**Overview of the volume per atom and minimum direct gap of crystals of four elements**

For 18 crystals of four elements, I calculated the volume per atom and minimum direct gap with PBEsol+D3 as implemented in GPAW. The results are collected in the following table.

| crystal | structure | volume per atom (Å³) | minimum direct gap (eV) |
|---|---|---|---|
| AlGa3As2P2 | Cm | 21.421 | 1.282 |
| GaB2PN2 | I-4m2 | 9.592 | 0.749 |
| CaLi2GeO4 | I-42m | 10.729 | 4.328 |
| K2SrH2Br2 | P4/mmm | 30.524 | 2.771 |
| GaIn5Se5S | P3m1 | 26.608 | 0.283 |
| InBiTeSe2 | R3m | 26.979 | 1.048 |
| Cs2CdPbI6 | Fm-3m | 43.591 | 1.649 |
| CsKICl | P4/mmm | 44.448 | 3.948 |
| MgAlGaSe4 | I-4 | 24.203 | 2.223 |
| ZnBeSn2As4 | I-42m | 22.904 | 0.316 |
| AlBAsN | P-6m2 | 15.953 | 0.568 |
| Al2GaPN2 | P2_1 | 13.374 | 2.653 |
| AlIn2Sb2As | I-4m2 | 29.818 | 0.181 |
| AlBPN | P-6m2 | 14.804 | 0.714 |
| SrCaSn2O6 | P4/mmm | 13.018 | 1.801 |
| Mg4Te2SeS | P-42m | 27.703 | 1.830 |
| BiAsTeSe2 | R3m | 25.637 | 0.286 |
| Al2Ga2AsP3 | Amm2 | 20.834 | 1.428 |

In this table I see no clear relation between the volume per atom and the minimum direct gap. The smallest minimum direct gap in this set is that of AlIn2Sb2As (0.181 eV), and the largest is that of CaLi2GeO4 (4.328 eV).